## Crystals of space group R3m that contain phosphorus: calculated volume per atom and density

For 9 crystals of space group R3m that contain phosphorus I calculated the volume per atom and density with GFN1-xTB, using tblite. The results are in the table. Unlike the other columns, the mean atomic mass came from the formula alone.

```
crystal,mean atomic mass (u),volume per atom (Å³),density (g/cm³)
AlIn3As2P2,73,25.20,4.803
Ga7As5P2,66,23.53,4.660
AlGa6As5P2,63,23.23,4.503
AlGaIn3P5,60,24.38,4.060
Al2In3P4N,54,22.60,3.941
Al3InAs2P2,51,22.63,3.738
Al5As3P2,42,21.49,3.258
Al5As2P3,38,21.49,2.918
B2AsP,32,12.51,4.232
```

There was a general tendency for a higher mean atomic mass to go with a higher density. Al3InAs2P2 and B2AsP did not fit this. The mean atomic mass of Al3InAs2P2 was higher (51 u against 32 u), but its density was lower, 3.738 g/cm³ against 4.232 g/cm³. Although the atoms of Al3InAs2P2 were heavier on average, its density was lower than that of B2AsP. The volume per atom explained this: 22.63 Å³ for Al3InAs2P2 compared with 12.51 Å³ for B2AsP. Since density is mass over that volume, the extra room outweighed the heavier atoms. The 3 crystals that contain gallium had a mean density of 4.408 g/cm³, against 3.815 g/cm³ for the rest. The lowest density belonged to Al5As2P3 (2.918 g/cm³) and the highest density to AlIn3As2P2 (4.803 g/cm³).